Survey of crystals that contain molybdenum with respect to band gaps

For 6 crystals that contain molybdenum, the band gaps were calculated with LDA using Quantum ESPRESSO 7.5. The results are collected in the following table. All calculations were performed on structures that had been relaxed beforehand with PBE+D3(BJ). Unlike the other columns, the mean atomic mass is derived from the formula alone and was not calculated.

```
crystal             band gap (eV)  mean atomic mass (u)
W2Mo2SeS7 (P3m1)            0.594                    72
MoTeSe (P-6m2)              0.553                   101
Mo2Te3Se (P3m1)             0.387                   109
Ti2Mo2Se5S3 (P3m1)          0.000                    65
VMo2SnS8 (P-6m2)            0.000                    52
NbWMo2S8 (Pmm2)             0.000                    60
```

Crystals with a higher mean atomic mass tend to have a larger band gap as well, although the relation is not strict. One departure from the trend concerns Mo2Te3Se and W2Mo2SeS7. With a mean atomic mass of 109 u, Mo2Te3Se lies above W2Mo2SeS7 at 72 u, but its band gap, 0.387 eV, is smaller than that of W2Mo2SeS7, 0.594 eV.